### Minimum direct gaps of crystals that contain nitrogen

For 8 crystals that contain nitrogen, minimum direct gaps were calculated with PBE+D3, using ABINIT 10.8.3. The structures used here are PBEsol relaxations. The mean atomic mass follows directly from the composition and was not calculated.

```
crystal          mean atomic mass (u)  minimum direct gap (eV)
Sn3N4 (I-43d)                      59                     0.36
Ga2InN3 (I-4m2)                    49                     0.75
AlIn2N3 (P-3m1)                    50                     0.94
InAlN2 (Pmc2_1)                    42                     1.43
ZnGeN2 (P2_1/c)                    42                     1.63
ZnGeN2 (Pna2_1)                    42                     1.83
Si2Ge3SnN8 (Pm)                    36                     2.23
Si3N4 (I-43d)                      20                     4.29
```

- Si3N4 has the largest minimum direct gap in the table, 4.29 eV, and Sn3N4 the smallest, 0.36 eV.
- A lower mean atomic mass is mostly found in crystals whose minimum direct gap is larger.
- The trend fails for AlIn2N3 against Ga2InN3. Minimum direct gap: 0.94 eV and 0.75 eV. Mean atomic mass: 50 u and 49 u. So AlIn2N3 has the larger minimum direct gap, yet its mean atomic mass is higher.
- Averaged over the 3 crystals that contain indium, the minimum direct gap is 1.04 eV. The remaining crystals average 2.07 eV.